# Change in volume per atom and distance to the site's neighbours for point defects in crystals that contain indium

This table collects calculated change in volume per atom and distance to the site's neighbours for 7 point defects in crystals that contain indium, obtained with PBE as implemented in Quantum ESPRESSO 7.5.

```
crystal      crystal structure                      defect  change in volume (%)  mean distance to neighbours (Å)
Ga3In4As6P                 R3m                      25% Pb                 3.150                             2.81
In6PN5                      Cm  Ga-doped, cell of 36 atoms                -1.486                             2.11
AlIn3N4                   P3m1  Si-doped, cell of 32 atoms                 0.186                             1.88
In2AsP                   P2_13                    12.5% Te                 2.862                             2.97
GaIn2N3                   P3m1                    8.33% Pb                 1.220                             2.23
GaIn3N4                  P-43m                     6.25% C                 0.565                             2.14
Ga2In3As2P3                 Cm  Ge-doped, cell of 30 atoms                 0.723                             2.56
```

Where the change in volume per atom is larger, the distance to the site's neighbours is in most cases larger too. This does not hold for Ga3In4As6P with 25% Pb and In2AsP with 12.5% Te. The change in volume per atom of Ga3In4As6P with 25% Pb is larger (3.150 % against 2.862 %), while its distance to the site's neighbours is smaller (2.81 Å against 2.97 Å).

Of all entries, Ga3In4As6P with 25% Pb has the largest change in volume per atom (3.150 %) and Ga-doped In6PN5 the smallest (-1.486 %). The 4 crystals that contain nitrogen have a mean change in volume per atom of 0.121 %, while the others average 2.245 %.